**Volume per atom and transverse speed of sound for a set of crystals of four elements**

The table lists volume per atom and transverse speed of sound for 8 crystals of four elements, calculated with PBEsol in VASP.

| crystal | volume per atom (Å³) | transverse speed of sound (km/s) |
|---|---|---|
| Ti2SiSnO8 (Pmmm) | 10.3 | 4.72 |
| AlGaCu2O4 (R-3m) | 10.4 | 3.52 |
| AlInCu2O4 (P-3m1) | 11.8 | 2.86 |
| Na2Mg2SbP (P4mm) | 24.0 | 2.62 |
| NaTi2BiO6 (P4mm) | 12.2 | 2.42 |
| AlIn5As5P (Pmm2) | 26.8 | 2.35 |
| LaGa2Ag3O6 (C2/m) | 13.8 | 2.32 |
| AlGaCdSe4 (I-4) | 25.3 | 2.03 |

Crystals with a higher transverse speed of sound tend to have a smaller volume per atom. Compared with NaTi2BiO6, Na2Mg2SbP has a higher transverse speed of sound (2.62 km/s against 2.42 km/s) but a larger volume per atom (24.0 Å³ against 12.2 Å³), contrary to the tendency.